Calculated mean nearest-neighbour distance and minimum direct gap of crystals of four elements

Calculations with AM05 in VASP 6.6.1 have now been completed for 8 crystals of four elements, and the table presents the resulting mean nearest-neighbour distance and minimum direct gap.

| crystal | structure | mean nearest-neighbour distance (Å) | minimum direct gap (eV) |
|---|---|---|---|
| Zn2GaCuS4 | I-42m | 2.2949 | 1.36 |
| ZnAgAsO4 | I-4 | 1.8406 | 1.37 |
| SiGeSn2O8 | I-4 | 1.7962 | 1.61 |
| Al3GaAs2P2 | R3m | 2.3915 | 1.62 |
| ZrSiGe2O8 | Cmmm | 1.8709 | 2.08 |
| Si2GeSnO8 | Imm2 | 1.8062 | 2.54 |
| SrCaHf2O6 | P4/mmm | 2.2092 | 3.75 |
| Sr2HfSnO6 | C2/m | 2.1506 | 4.18 |

The largest minimum direct gap in the table belongs to Sr2HfSnO6 (4.18 eV), the smallest to Zn2GaCuS4 (1.36 eV). The values of minimum direct gap and mean nearest-neighbour distance do not appear to be related in any systematic way here. For SiGeSn2O8 and Al3GaAs2P2, the minimum direct gaps agree closely, at 1.61 eV and 1.62 eV, whereas the mean nearest-neighbour distances, 1.7962 Å and 2.3915 Å, are clearly distinct.